The table below lists the maximum shift of a host atom, outward shift of the neighbours and density of states near the Fermi level of 10 point defects in crystals that contain hafnium. All values were calculated with PBEsol in VASP.

| crystal | crystal structure | defect | max. shift of a host atom (Å) | mean outward shift of neighbours (Å) | DOS within 0.4 eV of the Fermi level (states/eV per atom) |
|---|---|---|---|---|---|
| ZrHfCN | P3m1 | C-on-N antisite, cell of 36 atoms | 0.03 | 0.0 | 0.324 |
| HfTiCO | R3m | Ti-on-Hf antisite, cell of 28 atoms | 0.04 | 0.0 | 0.369 |
| ZrHf4N5 | R3m | Hf vacancy (site 3 of 4), cell of 29 atoms | 0.27 | 0.3 | 0.303 |
| Hf2Ti2CN3 | R3m | Ti vacancy (next to 3 C and 3 N), cell of 31 atoms | 0.11 | 0.1 | 0.300 |
| HfMoCN | P-6 | Mo vacancy (3-fold site), cell of 35 atoms | 0.20 | 0.2 | 0.320 |
| HfTa2C3 | P-3m1 | Ta vacancy (site 2 of 3), cell of 47 atoms | 0.07 | 0.0 | 0.266 |
| Hf3TiC4 | Pmmm | Ti vacancy, cell of 31 atoms | 0.16 | 0.1 | 0.251 |
| Hf2TiSi6 | C222 | Si-on-Ti antisite, cell of 36 atoms | 0.20 | 0.1 | 0.356 |
| Zr2HfCN2 | P3m1 | Hf-on-Zr antisite (next to 3 C and 3 N), cell of 24 atoms | 0.03 | 0.0 | 0.292 |
| HfTa2NbC4 | P2/m | C vacancy (next to 1 Hf, 2 Nb and 3 Ta), cell of 31 atoms | 0.12 | 0.1 | 0.285 |

There is a general tendency for the maximum shift of a host atom to be larger where the outward shift of the neighbours is larger.